Calculated longitudinal speed of sound and linear thermal expansion coefficient at 300 K of crystals of space group Im-3m

I calculated the longitudinal speed of sound and linear thermal expansion coefficient at 300 K of 16 crystals of space group Im-3m with PBEsol, using VASP, and put the results in the table below.

| crystal | longitudinal speed of sound (km/s) | linear thermal expansion at 300 K (×10⁻⁶/K) |
|---|---|---|
| YSc3Ag4 | 4.393 | 14 |
| Y4CdHg3 | 3.469 | 13 |
| Y4Cd3Hg | 3.741 | 13 |
| Mg4AuRh3 | 4.904 | 13 |
| Al4Ni3Pt | 5.821 | 12 |
| Sc4Cu3Ru | 5.406 | 12 |
| Sc4AgRh3 | 4.996 | 11 |
| Al4Ni3Os | 6.189 | 10 |
| Al4Rh3Ir | 6.137 | 8 |
| Al4CoRu3 | 6.896 | 8 |
| Al4RhIr3 | 5.677 | 8 |
| ScAl3Ir4 | 5.375 | 8 |
| Al4NiOs3 | 5.649 | 8 |
| Sc3AlIr4 | 5.056 | 8 |
| Ti4Fe3Re | 6.410 | 7 |
| Ti4BeRu3 | 6.799 | 7 |

The longitudinal speed of sound ranges from 3.469 km/s for Y4CdHg3 up to 6.896 km/s for Al4CoRu3. I see a tendency for a larger linear thermal expansion coefficient at 300 K to come with a lower longitudinal speed of sound, with a few entries that don't follow it. It doesn't hold for every pair. For Al4Ni3Pt I get a linear thermal expansion coefficient at 300 K of 12 ×10⁻⁶/K and a longitudinal speed of sound of 5.821 km/s, for Sc3AlIr4 a linear thermal expansion coefficient at 300 K of 8 ×10⁻⁶/K and a longitudinal speed of sound of 5.056 km/s, so Al4Ni3Pt has the larger linear thermal expansion coefficient at 300 K but its longitudinal speed of sound is higher. A further case is Al4Ni3Os against ScAl3Ir4. Although Al4Ni3Os has the larger linear thermal expansion coefficient at 300 K (10 ×10⁻⁶/K vs. 8 ×10⁻⁶/K), the longitudinal speed of sound of Al4Ni3Os is higher than that of ScAl3Ir4, 6.189 km/s vs. 5.375 km/s. Averaged over the 3 crystals that contain yttrium, the longitudinal speed of sound is 3.868 km/s. For the rest it is 5.793 km/s.